The table below gives the elastic constant C11 and volume per atom for 11 crystals of space group R-3m. All numbers come from MACE-MPA-0 calculations run in MACE.

<table>
<tr><th>crystal</th><th>C11 (GPa)</th><th>volume per atom (Å³)</th></tr>
<tr><td>YSc2InN4</td><td>354.9</td><td>12.74</td></tr>
<tr><td>Co3Pd</td><td>334.4</td><td>12.22</td></tr>
<tr><td>FePd</td><td>271.0</td><td>14.09</td></tr>
<tr><td>Y4GaN5</td><td>268.0</td><td>13.74</td></tr>
<tr><td>Ti4FeNiIr2</td><td>261.7</td><td>14.41</td></tr>
<tr><td>Zr2V3Ni</td><td>171.0</td><td>16.07</td></tr>
<tr><td>Cd2Ag4AuPd</td><td>145.0</td><td>18.35</td></tr>
<tr><td>Al4NiHg</td><td>137.2</td><td>17.70</td></tr>
<tr><td>Eu2Al3In</td><td>102.5</td><td>23.38</td></tr>
<tr><td>Ge3Sn3P8</td><td>98.4</td><td>22.01</td></tr>
<tr><td>Na7AgO4</td><td>42.5</td><td>20.90</td></tr>
</table>

In most cases, a higher elastic constant C11 goes with a smaller volume per atom. The trend does not hold for Eu2Al3In and Na7AgO4. Eu2Al3In has an elastic constant C11 of 102.5 GPa, while Na7AgO4 has 42.5 GPa. However, Eu2Al3In has a volume per atom of 23.38 Å³, which is larger than the 20.90 Å³ of Na7AgO4. Of all crystals in the table, YSc2InN4 has the highest elastic constant C11, at 354.9 GPa. Na7AgO4 has the lowest elastic constant C11, at 42.5 GPa.